Crystals of space group R-3m, with computed maximum zone-centre phonon frequency without LO shift and volume per atom

For 11 crystals of space group R-3m, the maximum zone-centre phonon frequency without LO shift and volume per atom were calculated with r2SCAN, using VASP 6.6.1, and the results are collected in the following table.

| crystal | max. phonon at Γ, no LO shift (cm⁻¹) | volume per atom (Å³) |
|---|---|---|
| Au | 117.09 | 17.596 |
| KBiTe2 | 129.99 | 37.242 |
| TlAsS2 | 264.99 | 22.908 |
| GaAs | 277.52 | 23.120 |
| KBiF4 | 428.60 | 17.057 |
| SiSn | 451.31 | 27.082 |
| Mg2NCl | 487.96 | 13.872 |
| AgBiO2 | 553.85 | 18.403 |
| GaInN2 | 590.77 | 11.036 |
| LuTaO4 | 720.42 | 11.020 |
| Al2CO | 789.35 | 9.873 |

At one end of the range lies Al2CO, whose maximum zone-centre phonon frequency without LO shift of 789.35 cm⁻¹ is the highest in the table. At the other end lies Au, with 117.09 cm⁻¹. The volume per atom and the maximum zone-centre phonon frequency without LO shift are seen to move in opposite directions in most cases, so that crystals with a larger volume per atom tend to show a lower maximum zone-centre phonon frequency without LO shift. Exceptions do occur. For SiSn, a volume per atom of 27.082 Å³ is found together with a maximum zone-centre phonon frequency without LO shift of 451.31 cm⁻¹, and for Au, a volume per atom of 17.596 Å³ together with a maximum zone-centre phonon frequency without LO shift of 117.09 cm⁻¹. Thus SiSn has the larger volume per atom, but its maximum zone-centre phonon frequency without LO shift is higher. Likewise, the tendency is not followed by AgBiO2 and KBiF4. For AgBiO2, a volume per atom of 18.403 Å³ is found, against 17.057 Å³ for KBiF4, while the maximum zone-centre phonon frequency without LO shift of AgBiO2 (553.85 cm⁻¹) is higher than that of KBiF4 (428.60 cm⁻¹). A mean maximum zone-centre phonon frequency without LO shift of 687.87 cm⁻¹ is obtained for the 3 crystals that contain oxygen, and one of 343.53 cm⁻¹ for the rest.